Table of density and volume per atom for crystals of four elements

This entry gives density and volume per atom for 14 crystals of four elements. The values come from PET-OMat-S calculations in UPET. Mean atomic mass comes from the formula alone, not from the calculations.

\begin{tabular}{lrrrr}
\hline
crystal & structure & density (g/cm³) & mean atomic mass (u) & volume per atom (Å³) \\
\hline
Li2WGeO6 & R-3 & 6.149 & 36.63 & 9.9 \\
Ni2CuAgSn4 & P2/m & 8.193 & 95.46 & 19.3 \\
Ga10As4PN5 & Pm & 5.359 & 54.90 & 17.0 \\
NiPdSiGe & P2\_1/m & 7.643 & 66.46 & 14.4 \\
TaNbCo3Ru3 & P4mm & 11.585 & 94.23 & 13.5 \\
CrAgSnS4 & P2/m & 4.538 & 58.12 & 21.3 \\
La2TiZnO6 & R-3 & 6.416 & 48.71 & 12.6 \\
InNiCuPd & F-43m & 9.747 & 85.87 & 14.6 \\
Cd2AgAuAs2 & R3m & 8.436 & 113.25 & 22.3 \\
AlGa6InN8 & Pm & 5.767 & 42.01 & 12.1 \\
Ti2Ta2NbC5 & R3m & 9.320 & 61.06 & 10.9 \\
Si3Ge2Pb3C4 & Cm & 6.878 & 74.93 & 18.1 \\
ScInTeS2 & Imm2 & 3.474 & 70.30 & 33.6 \\
Al4CoNi2Rh & P4/mmm & 6.499 & 48.39 & 12.4 \\
\hline
\end{tabular}

The largest volume per atom is that of ScInTeS2, at 33.6 Å³. The smallest volume per atom is that of Li2WGeO6, at 9.9 Å³. A larger volume per atom mostly goes with a higher mean atomic mass in this table. CrAgSnS4 goes against this: its volume per atom is larger than that of TaNbCo3Ru3 (21.3 Å³ against 13.5 Å³), yet its mean atomic mass is lower (58.12 u against 94.23 u). Mean volume per atom: 21.0 Å³ for the 3 crystals that contain silver, 15.4 Å³ for the rest.